FLEUR MaX-R8.1 calculations with PBEsol supplied the minimum direct gaps of the 8 crystals that contain tantalum tabulated below. Relaxed structures served as input, obtained beforehand with r2SCAN. Being fixed by the formula, the mean atomic mass is listed for reference and was not calculated.

```
crystal    structure  minimum direct gap (eV)  mean atomic mass (u)
Ba2YTaO6       Fm-3m                    3.421                 64.05
ScTaO4         P-4m2                    2.928                 48.32
Ba2TaGaO6      Fm-3m                    3.940                 62.13
LiTaN2          R-3m                    1.899                 53.98
Ba2TaAlO6      Fm-3m                    3.605                 57.86
RbTaN2          R-3m                    1.697                 73.61
Ba2TaInO6      Fm-3m                    4.306                 66.64
Ba2ScTaO6      Fm-3m                    3.077                 59.66
```

Sorting the table by mean atomic mass does not bring the minimum direct gaps into any clear order.